For each of 7 crystals of space group P6/mmm, the table records the product of resistivity and mean free path and c-axis Drude plasma energy as calculated with r2SCAN in the unnamed plane-wave code.

```
crystal	resistivity × mean free path (×10⁻¹⁶ Ω m²)	c-axis Drude plasma energy (eV)
W	5.66	8.375
TaB2	5.73	9.629
NbB2	6.04	8.884
VB2	7.23	6.820
NiGe	10.36	6.596
SrGa2Ir3	11.12	8.052
SrB2	13.27	2.967
```

The c-axis Drude plasma energy is highest for TaB2 and lowest for SrB2, the two values being 9.629 eV and 2.967 eV. A larger product of resistivity and mean free path generally goes with a lower c-axis Drude plasma energy in this table, with some exceptions. The tendency does not hold for TaB2 and W. With a product of resistivity and mean free path of 5.73 ×10⁻¹⁶ Ω m², TaB2 exceeds W (5.66 ×10⁻¹⁶ Ω m²), while its c-axis Drude plasma energy of 9.629 eV is higher than the 8.375 eV of W. Descending a group in one element gives the series VB2 6.820 eV, NbB2 8.884 eV, TaB2 9.629 eV, and the c-axis Drude plasma energy rises at every step.